Results for crystals of space group I-42m: volume per atom and band gap

Using tblite 0.8.0 with GFN1-xTB, I calculated the volume per atom and band gap of 11 crystals of space group I-42m, and these are the values. The mean atomic mass requires no calculation beyond the formula itself.

| crystal | volume per atom (Å³) | mean atomic mass (u) | band gap (eV) |
|---|---|---|---|
| CdAg2I4 | 37.90 | 119.4 | 2.747 |
| Cu2HgI4 | 33.48 | 119.3 | 2.874 |
| CdCu2I4 | 33.39 | 106.7 | 2.568 |
| Cu2HgBr4 | 28.36 | 92.5 | 2.489 |
| Ge7Pb | 26.08 | 89.5 | 0.000 |
| Ge7Sn | 25.11 | 78.4 | 0.000 |
| Zr3HfSe8 | 24.23 | 90.3 | 0.532 |
| Si7Sn | 22.91 | 39.4 | 0.000 |
| HfNb3S8 | 18.47 | 59.5 | 0.000 |
| B4SbP3 | 12.97 | 32.2 | 1.599 |
| SiGe2C5 | 10.06 | 29.2 | 2.065 |

Most crystals with a larger volume per atom also have a higher mean atomic mass. An exception to this tendency: Ge7Pb has a volume per atom of 26.08 Å³, above the 24.23 Å³ of Zr3HfSe8, but its mean atomic mass (89.5 u) is lower than that of Zr3HfSe8 (90.3 u). Of all entries, CdAg2I4 shows the largest volume per atom, at 37.90 Å³, while the smallest volume per atom belongs to SiGe2C5, at 10.06 Å³. For the 3 crystals that contain iodine, the volume per atom averages 34.92 Å³, while the others average 21.02 Å³.